## Calculated Young's modulus and bulk modulus for crystals of three elements

Below are 12 crystals of three elements. We calculated their Young's modulus and bulk modulus with MACE-MPA-0, using MACE.

```
crystal                     Young's modulus (GPa)  bulk modulus (GPa)
Ta5W5N12 (P321)                               265               252.7
Ta2NbN3 (P-6m2)                               450               402.9
ScIn3O6 (Pc)                                  182               161.1
CsCdBr3 (cubic perovskite)                     31                23.4
Ba4BiSb (Cmmm)                                 30                21.5
Al4Ni3Cu (Im-3m)                              170               163.3
TaNb3S8 (Cmmm)                                117                96.0
Co2Cu2Ag (C2/m)                                92               128.0
NbRh6Ge6 (P6/mmm)                             178               187.4
CuAg6Pt7 (Amm2)                               128               140.6
Ni3Pd2Pt3 (Pmmm)                              193               204.1
MnGeO4 (Cmmm)                                 270               180.9
```

Crystals with a higher bulk modulus tend to have a higher Young's modulus as well. Not all crystals follow it. Ni3Pd2Pt3 has a higher bulk modulus than MnGeO4, 204.1 GPa versus 180.9 GPa. Its Young's modulus, however, is lower: 193 GPa versus 270 GPa. The mean Young's modulus is 277 GPa for the 3 crystals that contain tantalum. It is 142 GPa for the remaining crystals. Ta2NbN3 has the highest Young's modulus in the table, with 450 GPa. Ba4BiSb has the lowest Young's modulus, with 30 GPa.